## Crystals of two elements and their calculated Poisson's ratio and Debye temperature

The entries in the table are the Poisson's ratio and Debye temperature of 7 crystals of two elements, computed with BEEF-vdW in VASP. No calculation enters the mean atomic mass. It follows from the formula of each crystal.

| crystal | structure | Poisson's ratio | elastic Debye temperature (K) | mean atomic mass (u) |
|---|---|---|---|---|
| TaRh | P4/mmm | 0.3376 | 318 | 141.93 |
| PtSe | rock salt | 0.3793 | 201 | 137.03 |
| PtS | rock salt | 0.3871 | 224 | 113.57 |
| In2Rh | P4/mmm | 0.3039 | 253 | 110.85 |
| In2Rh | antifluorite | 0.3582 | 211 | 110.85 |
| BeTe | zinc blende | 0.2122 | 330 | 68.31 |
| TiAl | P4/mmm | 0.2467 | 559 | 37.42 |

The Poisson's ratio and the Debye temperature run roughly against each other: a higher Poisson's ratio usually comes with a lower Debye temperature. An exception is found in TaRh and In2Rh (P4/mmm), where the crystal with the higher Poisson's ratio, TaRh (0.3376 against 0.3039), has the higher Debye temperature, 318 K against 253 K.